Minimum direct gaps across crystals that contain chlorine

This table gives minimum direct gaps for 13 crystals that contain chlorine. Calculations done in VASP at the r2SCANh level. Geometry came from an earlier relaxation with PBE, not with the method used here. Mean atomic mass here is a formula value, not an output of the runs.

```
crystal    structure  mean atomic mass (u)  minimum direct gap (eV)
Cs2SnI5Cl       I4mm                 117.2                     1.21
Mn2BiCl        P-6m2                  88.6                     0.61
KHfAsCl2       P-6m2                  72.7                     1.63
Rb5ICl4       P4/mmm                  69.6                     5.03
Ag2ClF        P4/mmm                  67.5                     3.62
CuAgCl2          R3m                  60.6                     1.49
CuCl        wurtzite                  49.5                     1.87
KTiAsCl2       P-6m2                  46.6                     0.98
AlCl3           R-3c                  33.3                     4.59
K2ClF         P4/mmm                  33.2                     6.54
Li4AgCl5      I4/mmm                  31.3                     5.24
Na2ClF        P4/mmm                  25.1                     6.80
Li2ClF        P4/mmm                  17.1                     8.11
```

- Most crystals here follow one pattern. The higher the mean atomic mass, the smaller the minimum direct gap. A few break it.
- Not all pairs follow. For Rb5ICl4, mean atomic mass is 69.6 u and minimum direct gap is 5.03 eV. For KTiAsCl2, mean atomic mass is 46.6 u and minimum direct gap is 0.98 eV. So the higher mean atomic mass comes with the larger minimum direct gap here.
- Largest value of minimum direct gap is for Li2ClF (8.11 eV). Smallest is for Mn2BiCl (0.61 eV).
- Series with one element swapped down its group: Li2ClF 8.11 eV, Na2ClF 6.80 eV, K2ClF 6.54 eV. Each step lowers minimum direct gap.